For 8 crystals of three elements, I calculated the density and volume per atom with PET-OMat-S, using UPET 0.3.1. The values are collected below. Unlike the other columns, the mean atomic mass is taken from the formula rather than from any calculation.

```
crystal   structure  mean atomic mass (u)  density (g/cm³)  volume per atom (Å³)
Ti3Si3N8         Pm                 24.28             3.28                12.288
Si3GeC2          Cm                 30.15             3.76                13.319
Cs2NiF6       Fm-3m                 48.72             3.92                20.615
NbVO4        P2_1/c                 34.64             5.39                10.675
ZnIn2Te4      I-42m                115.06             5.39                35.427
Al2FeCo     Heusler                 42.19             6.00                11.674
LiIn2Ag      P4/mmm                 86.11             6.99                20.445
Ta2AlC         R-3m                100.22            11.28                14.755
```

The largest volume per atom in the table belongs to ZnIn2Te4 (35.427 Å³), and the smallest to NbVO4 (10.675 Å³). There is a general tendency for the volume per atom to be larger in crystals whose mean atomic mass is higher, with some departures.

This does not hold for NbVO4 and Ti3Si3N8. Although the mean atomic mass of NbVO4 is higher (34.64 u compared with 24.28 u), its volume per atom is smaller (10.675 Å³ compared with 12.288 Å³). Al2FeCo and Si3GeC2 do not follow the tendency either. For Al2FeCo the mean atomic mass is higher (42.19 u, as opposed to 30.15 u for Si3GeC2), whereas its volume per atom is smaller, 11.674 Å³ compared with 13.319 Å³.